The numbers below are calculated, not measured. They give minimum optical phonon frequency and shear modulus for 13 crystals that contain nitrogen, from PBE runs in GPAW.

```
crystal  structure  min. optical phonon at Γ (cm⁻¹)  shear modulus (GPa)
Zr5SiN8      F-43m                            25.76                   74
AlCuNCl       P3m1                            52.88                   40
Sn3N4        I-43d                            78.38                   44
Ca3SbN       Pm-3m                           105.14                   49
Ti2N2O      Cmc2_1                           110.51                   29
YScN2          R3m                           114.94                   35
YIn2N3        Immm                           117.79                   88
MgSnN2        P3m1                           128.50                   57
Ge3N4        I-43d                           143.18                   98
InAlN2        P3m1                           144.28                   75
ScAlN2      P4/mmm                           169.85                  169
AlN       wurtzite                           235.01                  119
AlBN2         P3m1                           302.92                  133
```

There is a rough trend. A higher minimum optical phonon frequency mostly comes with a higher shear modulus. Zr5SiN8 and YScN2 are a counterexample. With 114.94 cm⁻¹ against 25.76 cm⁻¹, YScN2 has the higher minimum optical phonon frequency. But its shear modulus is lower: 35 GPa, against 74 GPa for Zr5SiN8. AlBN2 has the highest minimum optical phonon frequency, at 302.92 cm⁻¹. Zr5SiN8 has the lowest, at 25.76 cm⁻¹.